For 11 crystals that contain aluminium, the lattice thermal conductivity at 300 K, estimated Vickers hardness and c-axis thermal expansion coefficient at 300 K were calculated with PBEsol using VASP, and the results are given below.

```
crystal    structure  lattice thermal conductivity at 300 K (W/(m K))  estimated Vickers hardness (GPa)  c-axis thermal expansion coefficient at 300 K (×10⁻⁶/K)
Al2GaSb3        P3m1                                               32                                 4                                                      4.8
AlIn3P4         P3m1                                               31                                 5                                                      3.8
GaAlAs2         P3m1                                               32                                 6                                                      4.6
Al3As2P         P3m1                                               48                                 6                                                      3.5
Al4AsP3         P3m1                                               42                                 6                                                      2.5
Al2GaAs2P       P3m1                                               31                                 6                                                      4.2
Al3AsP2         P3m1                                               46                                 7                                                      3.2
GaAlP2          P3m1                                               49                                 7                                                      3.4
Al2BP3          P3m1                                               29                                 8                                                      0.4
AlGaBP3         P3m1                                               27                                 9                                                      1.9
AlN              R3m                                              207                                18                                                      2.9
```

Al2GaSb3 had the largest c-axis thermal expansion coefficient at 300 K in the table (4.8 ×10⁻⁶/K), and Al2BP3 had the smallest c-axis thermal expansion coefficient at 300 K (0.4 ×10⁻⁶/K). A higher estimated Vickers hardness generally went together with a smaller c-axis thermal expansion coefficient at 300 K.

GaAlP2 was an exception when compared with Al4AsP3. Its estimated Vickers hardness was higher, 7 GPa against 6 GPa, and yet its c-axis thermal expansion coefficient at 300 K was larger, 3.4 ×10⁻⁶/K against 2.5 ×10⁻⁶/K. The 8 crystals that contain phosphorus had a mean c-axis thermal expansion coefficient at 300 K of 2.9 ×10⁻⁶/K, the others one of 4.1 ×10⁻⁶/K.